This table covers 8 crystals of space group I4mm. Its columns hold the lattice parameter c and volume per atom, which we obtain from PBEsol+U calculations in SIESTA.

| crystal | c (Å) | volume per atom (Å³) |
|---|---|---|
| KMnTlF4 | 13.43 | 16.8 |
| TaVO5 | 9.11 | 17.0 |
| RbKMnF4 | 13.49 | 17.0 |
| TiWO5 | 9.17 | 17.5 |
| CsKMnF4 | 13.96 | 18.0 |
| TaSbO5 | 9.28 | 18.8 |
| TaNbO5 | 9.56 | 18.8 |
| WSnO5 | 9.35 | 18.9 |

In this table, the volume per atom and the lattice parameter c show no clear relation.